We calculated the band gap and effective electron mass of 6 crystals of three elements with WC, using SIESTA 5.4.2, and collected the results in this table. The crystal structures were relaxed with PBEsol before these calculations. The mean atomic mass isn't a calculated result. It follows directly from the formula.

```json
[
  {"crystal": "ZrHfO4 (Pnc2)", "mean atomic mass (u)": 55.6, "band gap (eV)": 4.366, "electron mass (mₑ)": 1.229},
  {"crystal": "GePb3O5 (I4/mcm)", "mean atomic mass (u)": 86.0, "band gap (eV)": 1.626, "electron mass (mₑ)": 0.962},
  {"crystal": "Zr3HfO8 (Pmm2)", "mean atomic mass (u)": 48.3, "band gap (eV)": 4.043, "electron mass (mₑ)": 0.779},
  {"crystal": "BaZrO3 (cubic perovskite)", "mean atomic mass (u)": 55.3, "band gap (eV)": 3.070, "electron mass (mₑ)": 0.471},
  {"crystal": "HfPbO3 (P4mm)", "mean atomic mass (u)": 86.7, "band gap (eV)": 2.164, "electron mass (mₑ)": 0.310},
  {"crystal": "Ga5As4P (R3m)", "mean atomic mass (u)": 67.9, "band gap (eV)": 0.721, "electron mass (mₑ)": 0.047}
]
```

There is a general tendency here: the effective electron mass is mostly larger where the band gap is larger. Not every pair fits. The band gap of BaZrO3 is larger than that of GePb3O5 (3.070 eV against 1.626 eV), and still the effective electron mass of BaZrO3 is smaller (0.471 mₑ against 0.962 mₑ). At 4.366 eV, the band gap of ZrHfO4 is the largest band gap here. The smallest band gap is that of Ga5As4P, at 0.721 eV. The 3 crystals that contain zirconium have a mean band gap of 3.826 eV, the others one of 1.504 eV.